For 7 crystals with the wurtzite structure, the elastic constant C13, longitudinal speed of sound, elastic constant C44 and lattice parameter c given below were calculated with PBE+D3 using SIESTA.

```json
[
  {"crystal": "CdTe", "C13 (GPa)": 27.01, "longitudinal speed of sound (km/s)": 2.98, "C44 (GPa)": 8.1, "c (Å)": 7.570},
  {"crystal": "CdSe", "C13 (GPa)": 38.93, "longitudinal speed of sound (km/s)": 3.47, "C44 (GPa)": 9.9, "c (Å)": 7.076},
  {"crystal": "CdS", "C13 (GPa)": 43.74, "longitudinal speed of sound (km/s)": 4.06, "C44 (GPa)": 12.3, "c (Å)": 6.764},
  {"crystal": "InN", "C13 (GPa)": 73.98, "longitudinal speed of sound (km/s)": 5.22, "C44 (GPa)": 42.8, "c (Å)": 5.807},
  {"crystal": "ZnO", "C13 (GPa)": 120.84, "longitudinal speed of sound (km/s)": 5.94, "C44 (GPa)": 29.9, "c (Å)": 5.257},
  {"crystal": "GaN", "C13 (GPa)": 91.89, "longitudinal speed of sound (km/s)": 7.43, "C44 (GPa)": 95.1, "c (Å)": 5.239},
  {"crystal": "AlN", "C13 (GPa)": 97.98, "longitudinal speed of sound (km/s)": 10.47, "C44 (GPa)": 110.9, "c (Å)": 5.008}
]
```

Ranking the crystals by lattice parameter c reverses their ranking by longitudinal speed of sound, with no exception. One element descends its group in the series AlN 10.47 km/s, GaN 7.43 km/s, InN 5.22 km/s, and the longitudinal speed of sound becomes smaller at each step.